What follows is a table of net spin moment per atom, density and formation energy for 12 crystals that contain cobalt, computed with LDA in Quantum ESPRESSO 7.5.

```
crystal                net moment per atom (μB)  density (g/cm³)  formation energy (eV/atom)
InCoCuAu (F-43m)                          0.145            12.91                      0.0667
CaHfCo5Ni5 (Cmm2)                         0.676             9.14                     -0.0602
Ga2Fe4Co (R-3m)                           1.094             9.17                     -0.1634
CrCoGe (P6_3/mmc)                         0.581             8.91                     -0.1002
Co4Cu (Immm)                              1.253             9.77                      0.0845
CoAu6Si (P4/mmm)                          0.000            16.86                      0.2006
CoPd6Si (P4/mmm)                          0.000            11.13                     -0.1726
CdCoF4 (P4/mmm)                           0.000             6.25                     -1.9705
Fe3CoNiPd (Amm2)                          1.675             9.69                      0.0378
HfCoSi (half-Heusler)                     0.134             9.66                     -0.6492
Fe4CoNiPt2 (R3m)                          1.773            12.68                      0.0477
Co2Ni2Cu (R3m)                            0.849             9.75                      0.0407
```

In general, a higher formation energy comes with a higher density in this table. Not every crystal follows the trend. For CaHfCo5Ni5 the formation energy is -0.0602 eV/atom, higher than the -0.1726 eV/atom of CoPd6Si, and still its density (9.14 g/cm³) is lower than that of CoPd6Si (11.13 g/cm³).

The same thing happens with CrCoGe and HfCoSi. Although CrCoGe has a higher formation energy (-0.1002 eV/atom vs. -0.6492 eV/atom), its density is lower, with 8.91 g/cm³ for CrCoGe against 9.66 g/cm³ for HfCoSi. Splitting the table, the 3 crystals that contain silicon average 12.55 g/cm³ in density, and the others 9.81 g/cm³. For CdCoF4 the density is 6.25 g/cm³, the lowest in the set, whereas CoAu6Si reaches 16.86 g/cm³, the highest.